**Table of outward shift of the neighbours and defect formation energy for point defects in crystals that contain sulfur**

The table below lists the outward shift of the neighbours and defect formation energy of 11 point defects in crystals that contain sulfur. All values were calculated with r2SCAN+D3(BJ) in VASP 6.6.1.

| crystal | crystal structure | defect | mean outward shift of neighbours (Å) | defect formation energy (eV) |
|---|---|---|---|---|
| Zr2HfSe3S3 | P3m1 | Zr vacancy (site 1 of 2), cell of 35 atoms | 0.224 | 7.021 |
| Hf2SnS6 | P-3m1 | Sn-on-S antisite (site 3 of 3), cell of 36 atoms | 0.096 | 4.656 |
| Ga2SeS | R3m | S vacancy, cell of 27 atoms | -0.215 | 3.603 |
| TaWSeS3 | P3m1 | Se vacancy, cell of 23 atoms | -0.056 | 3.357 |
| W2Mo2SeS7 | P3m1 | S vacancy (site 2 of 7), cell of 35 atoms | -0.007 | 3.352 |
| BiSI | Pnma | Bi vacancy, cell of 23 atoms | -1.002 | 3.311 |
| Ta2WMoS8 | Pmm2 | S vacancy (next to 1 Mo and 2 Ta), cell of 23 atoms | -0.085 | 3.273 |
| PtSn3S8 | C2/m | S vacancy (site 3 of 4), cell of 23 atoms | -0.086 | 1.969 |
| W2TeSeS2 | P3m1 | Te vacancy, cell of 23 atoms | -0.103 | 1.754 |
| BiSBr | Pnma | Br-on-S antisite, cell of 24 atoms | 0.213 | 0.736 |
| Hf2TeSe2S | P3m1 | Se-on-S antisite, cell of 24 atoms | 0.037 | 0.375 |

The outward shift of the neighbours spans from -1.002 Å for the Bi vacancy in BiSI to 0.224 Å for the Zr vacancy in Zr2HfSe3S3. For this set of crystals, knowing the outward shift of the neighbours says little about the defect formation energy. For the 3 crystals that contain hafnium, the outward shift of the neighbours averages 0.119 Å. The others average -0.168 Å.